### Calculated maximum atomic spin moment and minimum direct gap of crystals that contain aluminium

This page collects calculated maximum atomic spin moment and minimum direct gap for 6 crystals that contain aluminium. The calculations used LDA as implemented in CP2K. Before these calculations, all structures had been relaxed with PBE. Mean atomic masses come directly from the formulas, not from the calculations.

```
crystal           max. spin moment of an atom (μB)  minimum direct gap (eV)  mean atomic mass (u)
MnAl2O4 (spinel)                              4.69                      2.2                 24.70
MnAlO3 (P-1)                                  3.76                      1.2                 25.98
AlFeO3 (R-3)                                  4.06                      1.1                 26.16
AlFe2BiO6 (R3)                                3.88                      0.7                 44.36
AlNi2SbO6 (R3)                                1.41                      0.6                 36.21
Al2CoO4 (spinel)                              2.60                      0.6                 25.27
```

MnAl2O4 has the largest maximum atomic spin moment, at 4.69 μB. AlNi2SbO6 has the smallest, at 1.41 μB. Crystals with a larger maximum atomic spin moment mostly have a larger minimum direct gap as well. AlFeO3 and MnAlO3 break the pattern. AlFeO3 has the larger maximum atomic spin moment, 4.06 μB to 3.76 μB, but its minimum direct gap is smaller, 1.1 eV to 1.2 eV.